Crystals of space group Imm2 that contain arsenic: band gaps

For 8 crystals of space group Imm2 that contain arsenic, the band gaps below were calculated with HSE06 using the unnamed plane-wave code. Structures had been relaxed with r2SCAN before these calculations. The mean atomic mass is taken from the formula, not from any calculation.

| crystal | band gap (eV) | mean atomic mass (u) |
|---|---|---|
| Al3SbAsP | 1.723 | 51.4 |
| Al2Ga2InAs5 | 1.528 | 68.3 |
| Al2GaAsP2 | 2.111 | 43.4 |
| Al2InAsP2 | 2.001 | 50.9 |
| Ga2In3As5 | 0.630 | 85.9 |
| AlGa2Sb2As | 1.293 | 80.8 |
| In3SbAsP | 0.403 | 95.4 |
| Ga3SbAsP | 1.072 | 72.8 |

As a rule, the mean atomic mass is lower where the band gap is larger. Against this, AlGa2Sb2As has a larger band gap than Ga3SbAsP (1.293 eV against 1.072 eV) but a higher mean atomic mass (80.8 u against 72.8 u). The band gap averages 1.731 eV among the 5 crystals that contain aluminium and 0.702 eV among the others.